## Films that contain magnesium and their computed electron affinity and ionisation energy

These are my PBE+D3 results from VASP for 9 films that contain magnesium, listing the electron affinity and ionisation energy of each. The crystal structures come from a prior PBE relaxation.

```
crystal,crystal structure,film,electron affinity (eV),ionisation energy (eV)
MgSiO3(10-11),R-3,8.0 Å,2.4,5.483
Mg2CdO3(10-10),P-3m1,5.4 Å,2.7,2.770
CaMgS2(10-10),R-3m,6.7 Å,3.3,5.090
MgZnO2(11-20),R3m,9.8 Å,3.7,5.526
MgCdSe2(11-20),P3m1,6.5 Å,3.8,5.973
MgCdTe2(11-20),R3m,11.6 Å,3.8,5.527
MgGeN2(11-20),P3m1,4.9 Å,4.4,5.224
Mg2SnO4(100),Pbam,5.2 Å,4.6,6.598
Mg2ZnCdO4(010),Amm2,16.0 Å,4.6,5.599
```

In general, the ionisation energy and the electron affinity go up together here. Where the ionisation energy is higher, the electron affinity tends to be larger too. It doesn't hold for every pair. For MgSiO3(10-11) I get an ionisation energy of 5.483 eV and an electron affinity of 2.4 eV, for CaMgS2(10-10) an ionisation energy of 5.090 eV and an electron affinity of 3.3 eV, so MgSiO3(10-11) has the higher ionisation energy but its electron affinity is smaller. With an ionisation energy of 5.483 eV for MgSiO3(10-11) and 5.527 eV for MgCdTe2(11-20), the two are close, yet the electron affinity comes out at 2.4 eV and 3.8 eV.